### Table of transverse speed of sound and lattice parameter c for crystals of space group P1 that contain selenium

The table below lists the transverse speed of sound and lattice parameter c of 8 crystals of space group P1 that contain selenium, calculated with SevenNet-l3i5 in SevenNet.

| crystal | transverse speed of sound (km/s) | c (Å) |
|---|---|---|
| ZnCu2GeTeSe3 | 1.90 | 7.0085 |
| ZnCu2GeTe2Se2 | 1.85 | 7.1201 |
| Ga2CuAgTe2SeS | 1.77 | 7.1751 |
| ZnCu2GeTe3Se | 1.81 | 7.2713 |
| Na4Mg2SeS3 | 2.42 | 8.9405 |
| AlGa3TeSeS2 | 1.76 | 10.0604 |
| Al3Ga5Te2Se2S4 | 1.82 | 10.0626 |
| Al3GaTeSeS2 | 2.12 | 10.1035 |

When transverse speed of sound is compared with lattice parameter c, no clear pattern is found for these crystals. The lowest transverse speed of sound is obtained for AlGa3TeSeS2 (1.76 km/s) and the highest transverse speed of sound for Na4Mg2SeS3 (2.42 km/s).